### Crystals that contain lutetium and their volume per atom, band gap on the k-point mesh and net spin moment per atom

This table covers volume per atom, band gap on the k-point mesh and net spin moment per atom for 8 crystals that contain lutetium. The numbers come from calculations. They were run in VASP 6.6.1 with PBE+U. A gap below 0.1 eV counts as zero.

| crystal | structure | volume per atom (Å³) | gap on the k-point mesh (eV) | net moment per atom (μB) |
|---|---|---|---|---|
| Ba3LuV4O12 | R-3m | 12.4 | 1.22 | 0.050 |
| LuMn3Fe4O12 | Immm | 10.6 | 1.24 | 0.200 |
| Lu3ScV4O16 | C222 | 12.8 | 2.87 | 0.000 |
| LiLuCr2O6 | Pmn2_1 | 10.1 | 0.63 | 0.400 |
| LiLuCrO4 | P4/nmm | 11.3 | 0.00 | 0.286 |
| Gd2LuRu4Ge4 | Immm | 18.3 | 0.00 | 1.305 |
| LuSc2Mn3O9 | P6_3cm | 11.7 | 1.32 | 0.000 |
| LuMnO3 | P6_3cm | 12.2 | 1.28 | 0.000 |

Compare the net spin moment per atom with the band gap on the k-point mesh. Crystals with a larger net spin moment per atom mostly have a smaller band gap on the k-point mesh. This is a tendency, not a rule. An exception is LuMn3Fe4O12 compared with Ba3LuV4O12. Its net spin moment per atom is larger: 0.200 μB versus 0.050 μB. Its band gap on the k-point mesh is larger: 1.24 eV versus 1.22 eV.